### Distance to the site's neighbours and change in volume per atom of point defects in crystals that contain gallium

We calculated the distance to the site's neighbours and change in volume per atom of 10 point defects in crystals that contain gallium with PET-MAD-S 1.6, using UPET 0.3.1. The results are collected in the table.

```
crystal     crystal structure                      defect  mean distance to neighbours (Å)  change in volume (%)
AlGa2InAs4                 Pm                    6.25% Se                           2.6118                   0.5
AlGaSbP                  P3m1  Ge-doped, cell of 36 atoms                           2.5431                   0.1
GaCuGe2O6                  R3  Al-doped, cell of 40 atoms                           1.9313                  −0.8
AlGa2As2N               I-4m2  Ge-doped, cell of 30 atoms                           2.0158                   0.5
Ga4As3P                   R3m                    16.7% Te                           2.7412                   4.9
GaB2As3                  P3m1                      25% Si                           2.3453                  −0.5
Ga3As2P                  P3m1  Se-doped, cell of 36 atoms                           2.5596                   0.7
Sc3GaN4                  R-3m   S-doped, cell of 32 atoms                           2.3831                   3.8
AlGa2InSb4               P3m1  As-doped, cell of 32 atoms                           2.5471                  −1.5
Zr2Ga                  I4/mcm  Si-doped, cell of 24 atoms                           2.8237                  −0.6
```

The distance to the site's neighbours was largest for Si-doped Zr2Ga (2.8237 Å) and smallest for Al-doped GaCuGe2O6 (1.9313 Å). No clear trend linked the change in volume per atom to the distance to the site's neighbours in this set of crystals.